# Crystals that contain antimony: band gaps

Calculated band gaps of 8 crystals that contain antimony. Method DSH, program VASP 6.6.1. The structures used had been relaxed with HSE06. Mean atomic mass follows from the formula, not from the calculations.

| crystal | structure | mean atomic mass (u) | band gap (eV) |
|---|---|---|---|
| InSbF6 | R-3 | 43.8 | 6.361 |
| TlSbF8 | Amm2 | 47.8 | 5.463 |
| Zn3Al3SbAs2Se3 | Cm | 65.5 | 2.192 |
| AlSb | zinc blende | 74.4 | 1.863 |
| Zn3Al3Sb2AsSe3 | Cm | 69.4 | 1.690 |
| Al4GaSb2As3 | I-4m2 | 64.6 | 1.475 |
| ZnAlSbSe | R3m | 73.3 | 1.209 |
| InAlSb2 | P3m1 | 96.3 | 0.993 |

Crystals with a larger band gap mostly have a lower mean atomic mass. An exception is AlSb: its band gap is larger than that of Al4GaSb2As3 (1.863 eV against 1.475 eV), yet its mean atomic mass is higher (74.4 u against 64.6 u). InSbF6 tops the table in band gap with 6.361 eV, and InAlSb2 comes last with 0.993 eV.